This table gives calculated values of the work function and surface energy for 7 films with (100) faces. The calculations used PBEsol as implemented in SIESTA.

```json
[
  {"crystal": "Sc3In2N5(100)", "crystal structure": "C2/m", "film": "13.8 Å", "work function (eV)": 4.91, "surface energy (J/m²)": 2.55},
  {"crystal": "TiGa3(100)", "crystal structure": "I4/mmm", "film": "7.5 Å", "work function (eV)": 4.24, "surface energy (J/m²)": 1.73},
  {"crystal": "HfSi(100)", "crystal structure": "Pnma", "film": "13.7 Å", "work function (eV)": 2.40, "surface energy (J/m²)": 2.81},
  {"crystal": "YNi2Si2(100)", "crystal structure": "I4/mmm", "film": "5.9 Å", "work function (eV)": 4.00, "surface energy (J/m²)": 2.17},
  {"crystal": "Sn4Pb(100)", "crystal structure": "I-4m2", "film": "7.0 Å", "work function (eV)": 3.97, "surface energy (J/m²)": 0.48},
  {"crystal": "WP(100)", "crystal structure": "I4_1md", "film": "8.0 Å", "work function (eV)": 4.84, "surface energy (J/m²)": 2.69},
  {"crystal": "TiSi(100)", "crystal structure": "Cmmm", "film": "9.0 Å", "work function (eV)": 3.65, "surface energy (J/m²)": 1.85}
]
```

The surface energy does not follow the work function in any clear way for these crystals.